Crystals of four elements: calculated volumes per atom

We computed the volumes per atom of 8 crystals of four elements with PBE+U in VASP. The values are listed below. Unlike the other columns, the mean atomic mass does not come from the calculations but simply from the formula.

| crystal | mean atomic mass (u) | volume per atom (Å³) |
|---|---|---|
| Y2NiPtSb2 (P-4m2) | 113 | 22.6 |
| RbNaMnO2 (Cccm) | 39 | 17.2 |
| GdLu2Fe7Si2 (P6_3/mmc) | 80 | 14.9 |
| NaVZnF6 (P4_2nm) | 28 | 12.9 |
| Na2MnNiF6 (R-3) | 27 | 12.9 |
| Ni2CuP2O8 (P2_1/c) | 29 | 11.3 |
| LiFeOF2 (C2/c) | 23 | 11.3 |
| Ca2MgCr2O7 (Cmc2_1) | 27 | 11.2 |

In most cases, a larger volume per atom goes together with a higher mean atomic mass. A comparison of Na2MnNiF6 with Ni2CuP2O8 runs against this tendency: Na2MnNiF6 has a larger volume per atom (12.9 Å³ against 11.3 Å³), and yet its mean atomic mass, 27 u, is lower than the 29 u of Ni2CuP2O8. At the two ends of the range in volume per atom are Y2NiPtSb2, with 22.6 Å³, and Ca2MgCr2O7, with 11.2 Å³.